**Notes on crystals that contain yttrium: minimum optical phonon frequency, shear modulus and volume per atom**

We look at 19 crystals that contain yttrium in this table. The minimum optical phonon frequency, shear modulus and volume per atom were calculated with PET-MAD-S 1.6, using UPET.

| crystal | min. optical phonon at Γ (cm⁻¹) | shear modulus (GPa) | volume per atom (Å³) |
|---|---|---|---|
| YSc6InN8 (C2/m) | 127.5 | 141.1 | 11.924 |
| YAl3Ga2N6 (Cm) | 100.9 | 84.2 | 11.857 |
| Y3AlP4 (Pm-3m) | −157.1 | 49.8 | 21.921 |
| YSc2InP4 (I4/mmm) | 24.2 | 48.2 | 20.644 |
| YAlIn2N4 (P3m1) | 60.2 | 46.7 | 14.941 |
| Y3CuN (Pm-3m) | 49.2 | 51.4 | 21.247 |
| Y3Sc2AlN6 (Cm) | 111.8 | 108.9 | 12.624 |
| LuYCuOs (F-43m) | 100.8 | 37.4 | 19.289 |
| Y4Al4SiGe3 (Amm2) | 74.4 | 56.6 | 20.139 |
| YSc2Al2N5 (R-3m) | 104.3 | 139.7 | 10.699 |
| YSc4N5 (Immm) | 154.1 | 152.2 | 11.973 |
| Y4GaN5 (R3m) | 48.1 | 34.9 | 16.928 |
| YPt3 (Cu3Au type) | 109.4 | 68.9 | 17.314 |
| Y2Sc3N5 (C2/m) | 148.8 | 138.6 | 12.686 |
| Y2Hf3PC4 (R3m) | 66.1 | 111.9 | 14.993 |
| Y2ScInN4 (R3m) | 94.6 | 103.9 | 13.296 |
| Y2ScGaN4 (P2/m) | −88.6 | 96.7 | 12.595 |
| Y5Si3Ge (P6_3/mcm) | 64.4 | 42.1 | 23.746 |
| Y4AlGa3N8 (P-4) | 122.4 | 56.6 | 13.991 |

The volume per atom and the shear modulus mostly move in opposite directions here. Where the volume per atom is larger, the shear modulus is usually lower. Compare Y3AlP4 with Y4GaN5. The volume per atom is 21.921 Å³ for Y3AlP4 and 16.928 Å³ for Y4GaN5. By the tendency, you would expect the opposite of what we find: the shear modulus of Y3AlP4 is higher, 49.8 GPa against 34.9 GPa.

How should we read a negative phonon frequency? By convention it marks an imaginary frequency. So a negative entry in this table means the structure is unstable in its present form.